### Computed effective electron mass, minimum direct gap and effective hole mass, crystals that contain zirconium

For 17 crystals that contain zirconium, the table gives the effective electron mass, minimum direct gap and effective hole mass as calculated with r2SCAN+D3(BJ) in the unnamed code.

```
crystal      structure  electron mass (mₑ)  minimum direct gap (eV)  hole mass (mₑ)
NaYZr2O6          Amm2               0.510                    4.465             1.7
ZrHf2TiO8          I-4               2.973                    4.054             1.7
ScZrTaO6        P4_2nm               1.478                    3.947             2.0
SrZrAl2O6       P4/mmm               0.644                    2.757             0.8
ZrHf2TiO8          R3m               2.724                    2.427             0.7
ZrGeO4            Cmmm               0.409                    2.014             1.7
ZrHfSn2S8           Pm               0.768                    1.585             0.8
ZrSn2SeS5         P3m1               0.641                    1.504             0.6
Zr2HfSe6           R-3               0.507                    1.372             0.5
ZrHf4Se8S2        P3m1               0.543                    1.336             0.3
Zr2Hf3Se7S3       P3m1               0.545                    1.324             0.3
Zr3HfS8          P-4m2               0.226                    1.169             0.4
ZrSiC2          P6_3mc               0.505                    1.159             0.7
ZrHf3Se3S5          Cm               0.584                    0.948             0.3
Zr3HfSe12           Cm               0.419                    0.886             0.6
Zr3HfSe8         P-4m2               0.544                    0.713             0.3
ZrTiSe2S2         P3m1               0.773                    0.442             0.2
```

The minimum direct gap ranges from 0.442 eV for ZrTiSe2S2 to 4.465 eV for NaYZr2O6. Most crystals that have a larger minimum direct gap also show a larger effective hole mass. One departure is seen for ZrHf4Se8S2, whose minimum direct gap of 1.336 eV is larger than the 0.886 eV of Zr3HfSe12, while its effective hole mass of 0.3 mₑ is smaller than the 0.6 mₑ of Zr3HfSe12. For the 6 crystals that contain oxygen, the mean minimum direct gap is 3.277 eV. For all others it is 1.131 eV.